For 9 crystals of two elements, mean nearest-neighbour distance and density were calculated with r2SCAN in VASP and are tabulated below. Mean atomic masses derive from the chemical formulas, not from the calculations.

| crystal | structure | mean nearest-neighbour distance (Å) | mean atomic mass (u) | density (g/cm³) |
|---|---|---|---|---|
| Si2C | Imm2 | 1.978 | 22.73 | 2.9 |
| ZnAl | Fd-3m | 2.738 | 46.18 | 4.9 |
| RhRu2 | C2/m | 2.634 | 101.68 | 12.4 |
| AlRe3 | Cmcm | 2.613 | 146.40 | 16.6 |
| Ba2S3 | I4_1md | 2.715 | 74.17 | 4.2 |
| CoH3 | ReO3 type | 1.555 | 15.49 | 3.4 |
| TiB | Cmcm | 2.087 | 29.34 | 4.6 |
| CO2 | I-42d | 1.394 | 14.67 | 3.2 |
| LaGe | Pnma | 2.932 | 105.77 | 6.5 |

A higher density tends to go with a higher mean atomic mass. The trend does not hold for ZnAl and Ba2S3: with a higher density (4.9 g/cm³ against 4.2 g/cm³), ZnAl has a lower mean atomic mass (46.18 u against 74.17 u). The lower density of Ba2S3 relative to ZnAl, despite heavier atoms, follows from its larger volume per atom: 29.6 Å³ against 15.8 Å³. The density ranges from 2.9 g/cm³ for Si2C to 16.6 g/cm³ for AlRe3.